### Data for crystals of space group I-42m that contain oxygen: calculated density and mean nearest-neighbour distance

Listed here are 11 crystals of space group I-42m that contain oxygen with their density and mean nearest-neighbour distance. These are calculated values, obtained with r2SCAN in VASP, not measurements.

```
crystal,density (g/cm³),mean nearest-neighbour distance (Å)
ZrSi2GeO8,4.798,1.75
Rb2KVO8,3.522,1.82
K3NbO8,3.122,1.84
Cs3TaO8,5.118,1.92
LaScAl2O6,5.449,1.98
LaYAl2O6,5.979,2.00
BaCaRu2O6,6.430,2.11
LuScIn2O6,7.059,2.12
SrCaHf2O6,7.308,2.16
BaCaHf2O6,7.683,2.18
BaZr2SnO6,6.177,2.22
```

Among these crystals the density is highest for BaCaHf2O6 and lowest for K3NbO8, with values of 7.683 g/cm³ and 3.122 g/cm³. Broadly, the density follows the mean nearest-neighbour distance: a larger mean nearest-neighbour distance mostly goes with a higher density. K3NbO8 and ZrSi2GeO8 show an exception. The mean nearest-neighbour distance is larger for K3NbO8 (1.84 Å, against 1.75 Å for ZrSi2GeO8), yet the density of K3NbO8 is lower: 3.122 g/cm³ against 4.798 g/cm³. BaZr2SnO6 and LuScIn2O6 likewise go against the tendency. Of the two, BaZr2SnO6 has the larger mean nearest-neighbour distance (2.22 Å, compared with 2.12 Å for LuScIn2O6), and still its density of 6.177 g/cm³ is lower than the 7.059 g/cm³ of LuScIn2O6. For the 3 crystals that contain calcium, the mean density comes to 7.140 g/cm³. The remaining crystals give a mean of 5.153 g/cm³.